The table below lists the density of states near the Fermi level and net spin moment per atom of 17 crystals that contain cobalt, calculated with PBE in FLEUR. The crystal structures used here had been relaxed beforehand with PBEsol.

| crystal | DOS within 0.2 eV of the Fermi level (states/eV per atom) | net moment per atom (μB) |
|---|---|---|
| Mn2GaCo4Sn (R-3m) | 0.4 | 1.14 |
| Mn2GaCo4Pb (R-3m) | 0.5 | 1.15 |
| CoCu4Ag (Pm) | 0.6 | 0.23 |
| MnFeCoGe (F-43m) | 0.6 | 1.00 |
| ZrCoN2 (R-3m) | 0.6 | 0.24 |
| Co2NiPt (P3m1) | 0.9 | 1.11 |
| InCoAu (P6_3/mmc) | 1.0 | 0.25 |
| CoPt (WC type) | 1.0 | 1.10 |
| Co5Ni4Ag (P3m1) | 1.0 | 1.10 |
| Fe3Co2Ni (P4/mmm) | 1.0 | 2.05 |
| AlCo2W (Heusler) | 1.0 | 0.50 |
| FeCoNi2 (R3m) | 1.2 | 1.43 |
| MnCoPdPt5 (Pmm2) | 1.2 | 0.81 |
| CoCuPt (half-Heusler) | 1.2 | 0.76 |
| CoNiPd2 (P2/m) | 1.3 | 0.81 |
| Ti3Co5 (Im-3m) | 1.4 | 0.34 |
| ErCoCuB2 (I-4m2) | 3.2 | 0.50 |

Set against the net spin moment per atom, the density of states near the Fermi level of these crystals shows no evident trend.